Listed below are 10 crystals that contain chlorine together with their formation energy and band gap. These values were obtained from calculations with r2SCAN performed in GPAW. The mean atomic mass required no calculation of the crystal and was obtained from the formula alone.

| crystal | formation energy (eV/atom) | band gap (eV) | mean atomic mass (u) |
|---|---|---|---|
| CsAg2IBrCl (Amm2) | -1.06 | 2.661 | 98.5 |
| PbClF (P6_3/mmc) | -1.95 | 3.803 | 87.2 |
| Tl2SnCl6 (Fm-3m) | -1.24 | 2.960 | 82.2 |
| Cs2SnBr3Cl3 (R-3m) | -1.69 | 2.268 | 81.2 |
| Ni2Sb2PCl (P2_1) | -0.25 | 0.000 | 71.2 |
| Cs2NaBiCl6 (Fm-3m) | -1.87 | 4.155 | 71.0 |
| RbSrCl3 (P4/mbm) | -2.59 | 5.625 | 55.9 |
| RbKLiInCl6 (F-43m) | -1.91 | 3.598 | 45.9 |
| V4AsC2Cl (P-6m2) | -0.64 | 0.000 | 42.3 |
| LiCl (CsCl type) | -1.77 | 5.288 | 21.2 |

On the whole, the band gap decreased as the formation energy increased, so that crystals with a higher formation energy mostly had a smaller band gap. An exception to this tendency was LiCl: its formation energy was higher than that of PbClF (-1.77 eV/atom against -1.95 eV/atom), yet its band gap was larger (5.288 eV against 3.803 eV).